The band gaps shown for these 7 crystals that contain hydrogen are calculated values, obtained with r2SCAN+D3(BJ) in VASP 6.6.1. The atomic positions and cell shapes were taken from PBE relaxations done beforehand. The mean atomic mass column is read off the formula, not computed in the runs.

```
crystal             mean atomic mass (u)  band gap (eV)
NaHO (Cmcm)                         13.3            3.4
LuH2 (fluorite)                     59.0            0.0
LiCuH2 (I-42d)                      18.1            2.1
LiCuH2 (P6_3/mmc)                   18.1            0.2
MgH2 (rutile)                        8.8            4.3
Na3AsP2H18 (P-3m1)                   9.3            0.4
LiCuH2 (P4/mmm)                     18.1            0.0
```

Sorting the table by mean atomic mass reveals a broad trend: crystals with a higher mean atomic mass mostly have a smaller band gap. One pair that goes against it is NaHO and Na3AsP2H18. Although NaHO has the higher mean atomic mass, 13.3 u compared with 9.3 u, its band gap of 3.4 eV is larger than the 0.4 eV of Na3AsP2H18.